Computed Fermi velocity and density of states near the Fermi level for crystals that contain titanium

This table gives calculated Fermi velocity and density of states near the Fermi level for 18 crystals that contain titanium. The calculations used r2SCAN+rVV10 and were run in VASP. The geometries come from an earlier relaxation with PBEsol. The chemical formula fixes the mean atomic mass, so this quantity requires no calculation.

\begin{tabular}{lrrr}
\hline
crystal & mean atomic mass (u) & mean Fermi velocity (×10⁵ m/s) & DOS within 0.2 eV of the Fermi level (states/eV per atom) \\
\hline
TiTa (R-3m) & 114.41 & 4.4 & 1.348 \\
TiW (Cmmm) & 115.85 & 4.3 & 1.272 \\
TiCo (R-3m) & 53.40 & 3.9 & 0.947 \\
TiAlCoPt (Pmmm) & 82.22 & 3.0 & 0.730 \\
MgTi (CsCl type) & 36.09 & 2.4 & 0.727 \\
TiNi (P2\_1/m) & 53.28 & 2.6 & 0.567 \\
TiH2 (fluorite) & 16.63 & 2.0 & 0.543 \\
TiAg (P4/nmm) & 77.87 & 4.3 & 0.529 \\
TiSi (Cmmm) & 37.98 & 4.9 & 0.524 \\
TiNbSi2 (Pmm2) & 49.24 & 5.1 & 0.521 \\
TiNbN2 (R3m) & 42.20 & 4.3 & 0.512 \\
TiMoN2 (R-3m) & 42.96 & 5.5 & 0.510 \\
TiWCN (P4/mmm) & 64.43 & 7.2 & 0.438 \\
ZrTiN2 (P4/mmm) & 41.78 & 7.7 & 0.394 \\
TiN (rock salt) & 30.94 & 7.5 & 0.393 \\
ZrTiN2 (R-3m) & 41.78 & 7.0 & 0.379 \\
TiGa3 (I4/mmm) & 64.26 & 6.1 & 0.327 \\
TiMoC2 (R-3m) & 41.96 & 5.6 & 0.305 \\
\hline
\end{tabular}

A higher density of states near the Fermi level tends to go with a lower Fermi velocity, although the relation is not strict. The tendency does not hold for TiTa and TiH2: TiTa has the higher density of states near the Fermi level of the two, 1.348 states/eV per atom against 0.543 states/eV per atom, but its Fermi velocity, 4.4 ×10⁵ m/s, is higher than that of TiH2, 2.0 ×10⁵ m/s.

The highest Fermi velocity belongs to ZrTiN2 (P4/mmm) (7.7 ×10⁵ m/s), the lowest to TiH2 (2.0 ×10⁵ m/s). Averaged over the 6 crystals that contain nitrogen, the Fermi velocity is 6.5 ×10⁵ m/s. The remaining crystals give a mean of 4.0 ×10⁵ m/s.